I calculated the Fermi velocity and density of states near the Fermi level of 11 crystals of the NiAs type with LDA, using Elk, and collected the results in the table below. I took the crystal structures as relaxed with r2SCAN and did not relax them again. The mean atomic mass follows from the chemical formula alone, so it is not a computed result.

```
crystal  mean Fermi velocity (×10⁵ m/s)  DOS within 0.2 eV of the Fermi level (states/eV per atom)  mean atomic mass (u)
PtTe                                6.6                                                      0.558                 161.3
PdTe                                5.9                                                      0.491                 117.0
InAs                                7.6                                                      0.414                  94.9
PdSe                                4.8                                                      0.480                  92.7
FeTe                                2.7                                                      1.191                  91.7
CuSn                               11.2                                                      0.320                  91.1
NiSb                                6.1                                                      0.518                  90.2
TiSb                                2.4                                                      0.925                  84.8
NbS                                 2.9                                                      1.173                  62.5
SiGe                               11.1                                                      0.369                  50.4
TiN                                 4.0                                                      0.447                  30.9
```

- I find the highest Fermi velocity for CuSn (11.2 ×10⁵ m/s) and the lowest Fermi velocity for TiSb (2.4 ×10⁵ m/s).
- Crystals with a higher density of states near the Fermi level mostly have a lower Fermi velocity.
- This does not hold for PtTe and TiN: PtTe has the higher density of states near the Fermi level of the two, 0.558 states/eV per atom against 0.447 states/eV per atom, and still the higher Fermi velocity, 6.6 ×10⁵ m/s against 4.0 ×10⁵ m/s.